### Calculated density and volume per atom of crystals that contain iron

The table collects calculated density and volume per atom for 8 crystals that contain iron. The method was PBE, and the program VASP. The mean atomic mass follows from the formula of each crystal and is not among the calculated results.

\begin{tabular}{lrrr}
\hline
crystal & density (g/cm³) & volume per atom (Å³) & mean atomic mass (u) \\
\hline
FeSi (Fd-3m) & 5.92 & 11.8 & 42 \\
FeIr2 (fluorite) & 16.05 & 15.2 & 147 \\
Al4Fe3Co (P4/mmm) & 5.88 & 11.8 & 42 \\
Fe4Ni4H (P4/mmm) & 8.22 & 10.3 & 51 \\
FeGe (P6/mmm) & 7.57 & 14.1 & 64 \\
ZnFe2 (cubic Laves) & 7.72 & 12.7 & 59 \\
NaFe (CsCl type) & 3.29 & 19.9 & 39 \\
FeSi3 (P6\_3/mmc) & 4.50 & 12.9 & 35 \\
\hline
\end{tabular}

As a rule, though not always, the crystals whose density is higher are also those whose mean atomic mass is higher. The tendency has exceptions. One is Fe4Ni4H, which has a higher density than FeGe (8.22 g/cm³ against 7.57 g/cm³) but a mean atomic mass of 51 u, lower than the 64 u of FeGe. Density is the mean atomic mass divided by the volume per atom. For FeGe the mean atomic mass is larger than for Fe4Ni4H, but the volume per atom is 14.1 Å³ against 10.3 Å³, and this extra room is why FeGe ends up less dense. Looking down the column for density, we find the highest value for FeIr2 (16.05 g/cm³) and the lowest for NaFe (3.29 g/cm³).